## The band gap, mean nearest-neighbour distance and formation energy of crystals that contain bromine

In the following table I have gathered the band gap, mean nearest-neighbour distance and formation energy of 18 crystals that contain bromine, which were obtained from PBEsol calculations carried out in VASP 6.6.1. It should be said that the mean atomic mass does not come from the calculations but simply from the formula of each crystal.

| crystal | band gap (eV) | mean nearest-neighbour distance (Å) | mean atomic mass (u) | formation energy (eV/atom) |
|---|---|---|---|---|
| RbBr (zinc blende) | 4.159 | 3.3105 | 82.7 | -1.746 |
| K3IBr2 (I4/mmm) | 3.942 | 3.2863 | 67.3 | -1.761 |
| CsPbI2Br (Pmmm) | 2.070 | 3.2795 | 134.8 | -1.222 |
| CsKSn2Br6 (P4/mmm) | 0.248 | 3.1149 | 88.9 | -1.288 |
| Cs2Sn2BrCl5 (I4/mmm) | 0.400 | 2.9958 | 76.0 | -1.464 |
| Rb6Br4O (R-3c) | 1.660 | 2.9764 | 77.1 | -1.647 |
| LaGaBi2Br3 (P4/mmm) | 0.000 | 2.9609 | 123.8 | -0.677 |
| Cs2AuBr4 (I4/mmm) | 0.000 | 2.9255 | 111.8 | -1.236 |
| KAgBr2 (Pmmm) | 1.426 | 2.9139 | 76.7 | -1.075 |
| SrHgAsBr (Pmm2) | 0.000 | 2.8124 | 110.8 | -0.920 |
| Ag2IBr (Amm2) | 0.172 | 2.7777 | 105.6 | -0.275 |
| CsRbGe2Br6 (Pm) | 2.980 | 2.7081 | 84.3 | -1.204 |
| Mg4AsBr4Cl (P-6) | 1.847 | 2.5781 | 52.7 | -1.303 |
| Cd4SbBr2N (I-4m2) | 0.000 | 2.5650 | 93.2 | -0.008 |
| MnNiAsBr (P3m1) | 0.000 | 2.4669 | 67.1 | -0.142 |
| Mg3Br4F2 (I4/mmm) | 3.306 | 2.2570 | 47.8 | -2.109 |
| LiSbBr2F2 (Pmn2_1) | 2.802 | 2.2308 | 54.4 | -1.763 |
| Li6Br3N (Fm-3m) | 2.192 | 2.2096 | 29.5 | -1.137 |

The two ends of the range of formation energy are Cd4SbBr2N, with the highest formation energy of -0.008 eV/atom, and Mg3Br4F2, with the lowest formation energy of -2.109 eV/atom. The formation energy and the band gap appear to be inversely linked, since a higher formation energy generally comes with a smaller band gap in this set. CsRbGe2Br6 does not follow this trend, however: its formation energy is higher than that of Cs2Sn2BrCl5 (-1.204 eV/atom against -1.464 eV/atom), yet its band gap, 2.980 eV, is larger than the 0.400 eV of Cs2Sn2BrCl5.